### Computed densities of states near the Fermi level for crystals that contain tantalum

This table covers 13 crystals that contain tantalum. Its columns give the densities of states near the Fermi level, computed with PW91 using FLEUR MaX-R8.1. One point on the geometry. The structures come from an earlier relaxation with PBE. Keep in mind that the mean atomic mass is not computed. It is fixed by the formula.

```
crystal,structure,mean atomic mass (u),DOS within 0.2 eV of the Fermi level (states/eV per atom)
TaNb3C2N2,C2/m,63.96,0.351
TaMo2,I4/mmm,124.28,0.433
Ta2NbRu3,P4/mmm,126.34,0.758
TaNbIrRu5,Pmm2,121.43,1.083
Sc2TaAsN4,P-6m2,50.23,0.076
TaMo3As4,P-6m2,96.06,0.407
Ta4Nb2N3,C2/m,105.74,0.383
Ta2Nb3N5,R-3m,71.07,0.463
TaVMoSi6,P2,55.15,0.403
TaSi2,Fddd,79.04,0.285
TiTa2C3,P-3m1,74.30,0.314
KTaSe3,cubic perovskite,91.39,0.429
Ta2NbCN2,P3m1,82.47,0.409
```

The mean atomic mass and the density of states near the Fermi level tend to move together. A higher mean atomic mass usually comes with a higher density of states near the Fermi level. There can be exceptions. Compare Ta4Nb2N3 with Ta2Nb3N5. The mean atomic mass is 105.74 u for Ta4Nb2N3 and 71.07 u for Ta2Nb3N5. The density of states near the Fermi level is 0.383 states/eV per atom for Ta4Nb2N3 and 0.463 states/eV per atom for Ta2Nb3N5. So here the trend breaks, since the density of states near the Fermi level of Ta4Nb2N3 is lower. Likewise for TaSi2 compared with TaVMoSi6. The higher mean atomic mass belongs to TaSi2, with 79.04 u against 55.15 u. Its density of states near the Fermi level should then follow the tendency. Instead it is lower, with 0.285 states/eV per atom against 0.403 states/eV per atom for TaVMoSi6. TaNbIrRu5 has the highest density of states near the Fermi level here, 1.083 states/eV per atom. Sc2TaAsN4 has the lowest, 0.076 states/eV per atom.